The mean nearest-neighbour distance and surface energy given here for 12 films with (111) faces are results of PBEsol calculations carried out with VASP.

| crystal | crystal structure | film | mean nearest-neighbour distance (Å) | surface energy (J/m²) |
|---|---|---|---|---|
| Li2O(111) | antifluorite | 10.6 Å | 1.982 | 0.60 |
| Ni3Si(111) | Cu3Au type | 6.0 Å | 2.424 | 2.20 |
| Ni(111) | fcc | 12.0 Å | 2.434 | 2.31 |
| Mo(111) | bcc | 4.5 Å | 2.451 | 3.30 |
| Ti2Ni(111) | antifluorite | 6.7 Å | 2.473 | 1.62 |
| TaCo3(111) | Cu3Au type | 6.2 Å | 2.487 | 3.10 |
| Fe3Pt(111) | Cu3Au type | 4.2 Å | 2.557 | 2.25 |
| Cu3Pt(111) | Cu3Au type | 6.4 Å | 2.558 | 1.71 |
| Rb2WCl6(111) | Fm-3m | 17.0 Å | 2.601 | 0.08 |
| TaRu3(111) | Cu3Au type | 8.9 Å | 2.621 | 2.64 |
| NdPt3(111) | Cu3Au type | 4.7 Å | 2.774 | 1.36 |
| Te(111) | Pm-3m | 7.3 Å | 3.000 | 0.65 |

- Mo(111) has the highest surface energy of the table, 3.30 J/m², and Rb2WCl6(111) the lowest, 0.08 J/m².
- For these crystals, the surface energy shows no clear dependence on the mean nearest-neighbour distance.
- Mo(111) and Ti2Ni(111) have nearly the same mean nearest-neighbour distance (2.451 Å and 2.473 Å), but their surface energy differs clearly (3.30 J/m² and 1.62 J/m²).